### Crystals that contain copper: computed Poisson's ratio and Young's modulus

Below are 13 crystals that contain copper with their Poisson's ratio and Young's modulus. The values were calculated with r2SCAN, using the unnamed code. Unlike the other columns, the mean atomic mass follows directly from the formula.

```
crystal        structure  Poisson's ratio  Young's modulus (GPa)  mean atomic mass (u)
CuIr                Pmmn             0.33                 241.00                127.88
Ga2CuAgSe4           I-4             0.33                  64.25                 78.34
InCu7O4             C2/m             0.46                  22.49                 51.97
ZnCu           CsCl type             0.36                 112.18                 64.46
ZnCdCu2O4         P4/mmm             0.39                 122.77                 46.11
Cu3Ag         Cu3Au type             0.35                 131.42                 74.63
CdCu2SnTe4          Aem2             0.34                  43.37                108.58
TiAlCu              P3m1             0.30                 136.49                 46.13
Cu2S               Pn-3m             0.49                   5.03                 53.05
ZnCu2SnSe2S2        Fmm2             0.32                  76.57                 66.66
TaAl5CuW          P4/mmm             0.24                 248.00                 70.41
Cd3Cu         Cu3Au type             0.40                  44.18                100.19
AlCuO2          P6_3/mmc             0.30                 229.39                 30.63
```

The Poisson's ratio ranges from 0.24 for TaAl5CuW to 0.49 for Cu2S. Crystals with a higher Poisson's ratio mostly have a lower Young's modulus, though not without exceptions. Not every pair follows the tendency. ZnCdCu2O4 has a higher Poisson's ratio than Ga2CuAgSe4 (0.39 against 0.33), yet its Young's modulus of 122.77 GPa is higher than the 64.25 GPa of Ga2CuAgSe4. A further exception is Cu3Ag compared with ZnCu2SnSe2S2. Cu3Ag has the higher Poisson's ratio (0.35 versus 0.32), while its Young's modulus of 131.42 GPa is higher than that of ZnCu2SnSe2S2, which is 76.57 GPa. Averaged over the 3 crystals that contain aluminium, the Poisson's ratio is 0.28, against 0.38 for the rest.